We report calculated mean nearest-neighbour distance, formation energy and density for 8 crystals of space group Cmmm. Calculations used PBE in CP2K 2026.2.

```
crystal    mean nearest-neighbour distance (Å)  formation energy (eV/atom)  density (g/cm³)
TaAsO4                                  2.0083                     -1.9810            7.148
YNiRh4                                  2.6145                     -0.3171            9.404
TiGe3O8                                 1.9221                     -1.8498            5.362
NbIr2RuO8                               1.9890                     -1.3213            8.753
Ti2Ta2CN                                2.1029                     -0.8800           10.100
TaAlS4                                  2.3744                     -0.9422            4.651
CaMgScGe2                               2.7915                     -0.5647            3.803
GeTeO4                                  1.9973                     -0.9497            5.786
```

The mean nearest-neighbour distance of CaMgScGe2, 2.7915 Å, is the maximum of the set. The minimum, 1.9221 Å, belongs to TiGe3O8. The data show a general trend of mean nearest-neighbour distance rising with formation energy. NbIr2RuO8 deviates from this trend: its formation energy (-1.3213 eV/atom) exceeds that of TaAsO4 (-1.9810 eV/atom), yet its mean nearest-neighbour distance (1.9890 Å) is smaller than that of TaAsO4 (2.0083 Å).